The table below gives the band gap, mean nearest-neighbour distance and net spin moment per atom of 8 crystals of space group R-3. All values were calculated with rev-vdW-DF2 in VASP.

```
crystal	band gap (eV)	mean nearest-neighbour distance (Å)	net moment per atom (μB)
MnCl3	0.00	2.37	1.000
FeBr3	0.00	2.55	1.226
CrGeTe3	0.17	2.61	0.600
FeCl3	0.23	2.39	1.248
CrSiTe3	0.40	2.54	0.600
CrSiS3	0.57	2.22	0.600
CrSiSe3	0.69	2.35	0.600
NiCl2O8	1.42	1.51	0.182
```

In most cases, the crystals with a larger band gap are those with a smaller net spin moment per atom. One exception is FeCl3. Its band gap is larger than that of MnCl3 (0.23 eV against 0.00 eV), and still its net spin moment per atom, at 1.248 μB, is larger than that of MnCl3, at 1.000 μB. Along CrSiS3 0.57 eV, CrSiSe3 0.69 eV, CrSiTe3 0.40 eV, where only one element moves down its group, the band gap follows no steady direction.